### Table of density and mean nearest-neighbour distance for crystals of space group Cmmm

Here are density and mean nearest-neighbour distance for 15 crystals of space group Cmmm. The calculations used MACE-MPA-0 and were carried out in MACE. Mean atomic masses were not calculated by the method. They are taken from the formula.

| crystal | density (g/cm³) | mean atomic mass (u) | mean nearest-neighbour distance (Å) |
|---|---|---|---|
| ZrHf2VN4 | 10.3 | 69.4 | 2.2116 |
| CdPt3O6 | 10.8 | 79.4 | 2.0523 |
| Zr3HfC2N2 | 8.4 | 63.0 | 2.2961 |
| TaNb3O8 | 6.7 | 49.0 | 2.0146 |
| SnPb3Se4 | 7.4 | 132.0 | 3.0770 |
| Sr3HfTa2O9 | 7.7 | 63.1 | 2.2034 |
| Fe7Co5Pt2 | 10.2 | 76.8 | 2.4818 |
| Ta2AlGa | 11.4 | 114.7 | 2.8133 |
| Ti2NbMo3 | 8.1 | 79.4 | 2.7026 |
| PdIr3Si8 | 7.9 | 75.6 | 2.4798 |
| TaVS4 | 5.2 | 60.0 | 2.3712 |
| VCrO4 | 4.5 | 27.8 | 1.9062 |
| Mg5ZnS6 | 3.0 | 31.6 | 2.5909 |
| Sc2AlInN4 | 5.3 | 36.0 | 2.1843 |
| ZrHf3N4 | 12.0 | 85.3 | 2.2544 |

A higher mean atomic mass tends to go with a higher density. SnPb3Se4 and ZrHf2VN4 are one exception to this. The mean atomic mass of SnPb3Se4 is higher (132.0 u against 69.4 u). Its density is lower (7.4 g/cm³ against 10.3 g/cm³). Compared with ZrHf2VN4, the crystal SnPb3Se4 has heavier atoms and a lower density. More room per atom explains this. The volumes per atom are 29.59 Å³ for SnPb3Se4 and 11.17 Å³ for ZrHf2VN4. The density ranges from 3.0 g/cm³ for Mg5ZnS6 to 12.0 g/cm³ for ZrHf3N4. For the 3 crystals that contain zirconium, the density averages 10.2 g/cm³. For all others it averages 7.3 g/cm³.